**Crystals that contain cobalt, calculated density and mean nearest-neighbour distance**

The table lists density and mean nearest-neighbour distance for 18 crystals that contain cobalt, calculated with PET-MAD-S 1.6 in UPET. Mean atomic masses are taken from the formulas, not from the calculations.

```
crystal             mean atomic mass (u)  density (g/cm³)  mean nearest-neighbour distance (Å)
TiCo3Ir3Mo (P-4m2)                 112.2             14.4                                2.610
Ta2Co (I4/mcm)                     140.3             15.2                                2.555
NbCo6W (P4/mmm)                     78.8             11.4                                2.512
Nb3Co6AgW3 (Cm)                     99.4             12.2                                2.473
Al3CoNi2 (P-3m1)                    42.9              6.1                                2.452
AlGaCo2 (P4/mmm)                    53.6              7.8                                2.452
ZrCo6Ge6 (P6/mmm)                   67.7              8.7                                2.429
Fe2Co (R32)                         56.9              9.6                                2.385
VCoSi (Amm2)                        46.0              6.6                                2.352
Co2NiPdGe4 (Pm)                     71.7              8.6                                2.349
CoPtRuSi6 (P3m1)                    58.2              6.7                                2.342
TiCo2Mo2Si3 (Cmcm)                  55.2              7.0                                2.332
VCo2MoSi2 (Pmn2_1)                  53.5              7.4                                2.323
CoNi3Si8 (Pmmm)                     38.3              5.0                                2.301
Co2NiS4 (spinel)                    43.5              5.0                                2.183
Co3S4 (Fd-3m)                       43.6              5.1                                2.151
Co2NiPbO4 (P2/m)                    56.0              8.6                                1.935
Li2Co3BiO8 (R-3m)                   37.7              6.2                                1.929
```

Crystals with a higher density mostly have a larger mean nearest-neighbour distance. One exception is Co2NiPbO4 compared with Al3CoNi2: its density is higher (8.6 g/cm³ against 6.1 g/cm³), but its mean nearest-neighbour distance is smaller (1.935 Å against 2.452 Å).